Crystals of three elements: shear modulus, Debye temperature and minimum optical phonon frequency

Each row of the table is one of 17 crystals of three elements. The columns give the shear modulus, Debye temperature and minimum optical phonon frequency from SevenNet-0 calculations. SevenNet 0.13.0 was used for all of them.

<table>
<tr><th>crystal</th><th>structure</th><th>shear modulus (GPa)</th><th>elastic Debye temperature (K)</th><th>min. optical phonon at Γ (cm⁻¹)</th></tr>
<tr><td>Mg3ZnO4</td><td>Pm-3m</td><td>81.50</td><td>675</td><td>166</td></tr>
<tr><td>TiTa2N3</td><td>Amm2</td><td>149.33</td><td>539</td><td>92</td></tr>
<tr><td>V6CN2</td><td>P312</td><td>73.20</td><td>532</td><td>108</td></tr>
<tr><td>W3Mo2C5</td><td>P-6m2</td><td>138.79</td><td>505</td><td>65</td></tr>
<tr><td>Y3In2N5</td><td>Immm</td><td>78.75</td><td>473</td><td>84</td></tr>
<tr><td>Fe2NiCu</td><td>R-3m</td><td>62.78</td><td>401</td><td>65</td></tr>
<tr><td>Fe2CoNi5</td><td>Pmmm</td><td>52.12</td><td>368</td><td>127</td></tr>
<tr><td>MgFeGe</td><td>P-62m</td><td>33.96</td><td>332</td><td>101</td></tr>
<tr><td>Mg2Cu3O5</td><td>I-4m2</td><td>19.51</td><td>309</td><td>62</td></tr>
<tr><td>Mg3ZnSe4</td><td>Cmmm</td><td>28.25</td><td>302</td><td>58</td></tr>
<tr><td>Ga3CoCu</td><td>P3m1</td><td>26.45</td><td>257</td><td>91</td></tr>
<tr><td>GaSbO4</td><td>P3_121</td><td>13.14</td><td>227</td><td>31</td></tr>
<tr><td>Pd2SiGe</td><td>Pmc2_1</td><td>22.49</td><td>222</td><td>53</td></tr>
<tr><td>Ta3AgW4</td><td>Pm</td><td>38.69</td><td>199</td><td>38</td></tr>
<tr><td>Cu5Pb2O6</td><td>P-31m</td><td>10.56</td><td>166</td><td>44</td></tr>
<tr><td>FeAuSe2</td><td>R3m</td><td>10.33</td><td>140</td><td>39</td></tr>
<tr><td>Cd3PbTe4</td><td>R3m</td><td>7.58</td><td>115</td><td>16</td></tr>
</table>

The highest minimum optical phonon frequency in the table is that of Mg3ZnO4. The lowest is that of Cd3PbTe4. Crystals with a higher Debye temperature mostly have a higher minimum optical phonon frequency as well. This is a tendency, not a strict rule. An exception appears with W3Mo2C5 and MgFeGe. Of the two, W3Mo2C5 has the higher Debye temperature: 505 K versus 332 K. Its minimum optical phonon frequency, however, is lower: 65 cm⁻¹ versus 101 cm⁻¹.